The table below lists the ionisation energy, band gap and mean nearest-neighbour distance of 13 films that contain nitrogen, all calculated with r2SCAN in VASP.

```
crystal        crystal structure    film  ionisation energy (eV)  band gap (eV)  mean nearest-neighbour distance (Å)
Al2PN(11-20)                P3m1   3.5 Å                    5.97          3.081                                 1.90
Hf2N2O(101)               I4/mmm  11.2 Å                    5.19          2.762                                 2.00
Ga2PN(11-20)                 R3m   3.5 Å                    5.93          2.749                                 1.96
ScAlN2(11-20)               P3m1   8.3 Å                    4.37          2.518                                 1.90
TaNO(001)                 P2_1/c   5.2 Å                    6.69          2.164                                 1.92
ScN(110)             zinc blende  10.3 Å                    3.72          1.872                                 2.06
Sc3In2N5(010)               Immm   4.5 Å                    4.03          1.813                                 2.19
CuPN2(110)                 I-42d   9.3 Å                    5.62          1.716                                 1.71
ZnSiN2(11-20)               P3m1   6.1 Å                    5.48          1.653                                 1.75
ScInN2(010)               Pmc2_1  12.2 Å                    5.33          1.465                                 2.09
Al2AsN(010)                   Cm   5.4 Å                    4.89          1.461                                 1.97
YSc4N5(001)                 I4/m   4.6 Å                    3.29          0.977                                 2.15
YN(001)                rock salt  14.6 Å                    3.34          0.597                                 2.38
```

Crystals with a higher ionisation energy mostly have a smaller mean nearest-neighbour distance, although this is a tendency rather than a strict rule. A counterexample is found in TaNO(001) and CuPN2(110): 6.69 eV against 5.62 eV in ionisation energy, so TaNO(001) has the higher ionisation energy, but 1.92 Å against 1.71 Å in mean nearest-neighbour distance, so its mean nearest-neighbour distance is larger. Of the crystals in the table, YN(001) has the largest mean nearest-neighbour distance, 2.38 Å, and CuPN2(110) has the smallest, 1.71 Å.